**Table of density, density of states near the Fermi level and mean nearest-neighbour distance for crystals of space group Cmmm**

The following data cover 8 crystals of space group Cmmm. For each, the table gives the density, density of states near the Fermi level and mean nearest-neighbour distance, calculated with PBEsol in the unnamed plane-wave code.

```
crystal  density (g/cm³)  DOS within 0.2 eV of the Fermi level (states/eV per atom)  mean nearest-neighbour distance (Å)
V2O5                 3.8                                                       0.17                                 1.80
NbSbS4               4.2                                                       0.30                                 2.46
NbSbSe4              5.6                                                       0.36                                 2.59
NbSbTe4              6.2                                                       0.47                                 2.79
Y3ZrN4               6.4                                                       0.14                                 2.34
Zr3NbC4              7.0                                                       0.24                                 2.28
TaWSi4               9.5                                                       0.24                                 2.64
ZrHf3C4             11.3                                                       0.14                                 2.31
```

Broadly, the mean nearest-neighbour distance follows the density of states near the Fermi level: a higher density of states near the Fermi level mostly goes with a larger mean nearest-neighbour distance. Zr3NbC4 and Y3ZrN4 show an exception. The density of states near the Fermi level is higher for Zr3NbC4 (0.24 states/eV per atom, against 0.14 states/eV per atom for Y3ZrN4), yet the mean nearest-neighbour distance of Zr3NbC4 is smaller: 2.28 Å against 2.34 Å.